Calculated maximum shift of a host atom, outward shift of the neighbours and defect formation energy of niobium vacancies

The table lists the maximum shift of a host atom, outward shift of the neighbours and defect formation energy of 9 niobium vacancies. All values were calculated with PET-OMAD-S in UPET 0.3.1.

```
crystal,crystal structure,defect,max. shift of a host atom (Å),mean outward shift of neighbours (Å),defect formation energy (eV)
Nb5W2,I4/mmm,"Nb vacancy (site 1 of 3), cell of 34 atoms",0.1,-0.06,2.8
TaNbP4,Cm,"Nb vacancy, cell of 35 atoms",0.4,-0.05,5.2
NbW4,I4/mmm,"Nb vacancy, cell of 24 atoms",0.0,-0.02,4.3
NbW2,I4/mmm,"Nb vacancy, −1.6% biaxial strain in the (001) plane, cell of 26 atoms",0.0,-0.02,4.2
Ta3NbC4,Cmmm,"Nb vacancy, cell of 31 atoms",0.1,-0.01,4.2
NbPd3,I4/mmm,"Nb vacancy, cell of 35 atoms",0.0,0.01,2.5
ZrHfNbN3,I4mm,"Nb vacancy, cell of 29 atoms",0.1,0.04,0.5
TaNb3N4,Pmm2,"Nb vacancy (site 1 of 3), cell of 31 atoms",0.1,0.06,1.5
NbN,NiAs type,"Nb vacancy, cell of 35 atoms",0.1,0.08,-1.0
```

Where the outward shift of the neighbours is larger, the defect formation energy is usually lower. The Nb vacancy in NbW4 runs against this tendency when compared with the Nb vacancy in Nb5W2. Its outward shift of the neighbours is larger, with -0.02 Å as opposed to -0.06 Å. Its defect formation energy, however, is higher, with 4.3 eV as opposed to 2.8 eV. The outward shift of the neighbours ranges from -0.06 Å for the Nb vacancy in Nb5W2 to 0.08 Å for the Nb vacancy in NbN.

The defect energies assume exchange of atoms with the pure elements. The defects themselves are neutral.